## Calculated mean nearest-neighbour distance and surface energy of films that contain carbon

For 14 films that contain carbon, mean nearest-neighbour distance and surface energy were calculated with MACE-MPA-0, using MACE 0.3.16.

| crystal | crystal structure | film | mean nearest-neighbour distance (Å) | surface energy (J/m²) |
|---|---|---|---|---|
| ZrTaC2(10-10) | R-3m | 4.7 Å | 2.10 | 3.455 |
| Ti4C3N(11-20) | R-3m | 6.0 Å | 2.02 | 3.242 |
| Mo2C(001) | Pbcn | 5.2 Å | 2.03 | 3.110 |
| TiTaC2(11-20) | R-3m | 6.2 Å | 2.07 | 3.084 |
| TaNbC(11-20) | P3m1 | 4.7 Å | 2.10 | 2.938 |
| CrC(11-20) | WC type | 8.0 Å | 1.97 | 2.829 |
| NbWC(11-20) | P3m1 | 7.7 Å | 2.10 | 2.746 |
| Nb4C3(11-20) | R3m | 6.2 Å | 2.10 | 2.626 |
| Ti2V2CN(100) | C2/m | 10.2 Å | 2.00 | 2.457 |
| WSiC2(11-20) | P6_3mc | 4.7 Å | 1.88 | 2.138 |
| VAlC2(10-10) | P6_3mc | 14.3 Å | 1.93 | 1.716 |
| HfTi2CN2(010) | Immm | 8.9 Å | 2.13 | 1.575 |
| Si5C(100) | Imm2 | 3.5 Å | 1.96 | 0.936 |
| Cs2PdC2(11-20) | P-3m1 | 8.6 Å | 2.17 | 0.282 |

Cs2PdC2(11-20) has the largest mean nearest-neighbour distance in the table, 2.17 Å, and WSiC2(11-20) the smallest, 1.88 Å. No clear trend links the mean nearest-neighbour distance to the surface energy in these crystals. A similar mean nearest-neighbour distance need not mean a similar surface energy. CrC(11-20) has 1.97 Å and 2.829 J/m², Si5C(100) has 1.96 Å and 0.936 J/m².